The table lists the surface energy and mean nearest-neighbour distance of 8 films that contain bismuth. We calculate all values with PBE in GPAW.

```
crystal         crystal structure    film  surface energy (J/m²)  mean nearest-neighbour distance (Å)
LiBiI4(110)                  Imma   6.3 Å                   0.06                                 2.86
NaBi(110)                  P4/mmm   9.7 Å                   0.27                                 3.28
PtBiTe(001)                 P2_13   6.8 Å                   0.41                                 2.71
NiPdBi2(10-10)              P-3m1  11.0 Å                   0.64                                 2.70
VMnBi2(11-20)               P-3m1   8.4 Å                   0.74                                 2.78
YRuBi(110)           half-Heusler   4.7 Å                   0.80                                 2.60
LaBi(110)               rock salt   7.1 Å                   0.89                                 3.28
LuPtBi(110)          half-Heusler  11.8 Å                   0.99                                 2.83
```

Sorting the crystals by mean nearest-neighbour distance does not bring the surface energy into any clear order. At 0.99 J/m², the surface energy of LuPtBi(110) is the highest surface energy in the table. The lowest surface energy belongs to LiBiI4(110), with 0.06 J/m².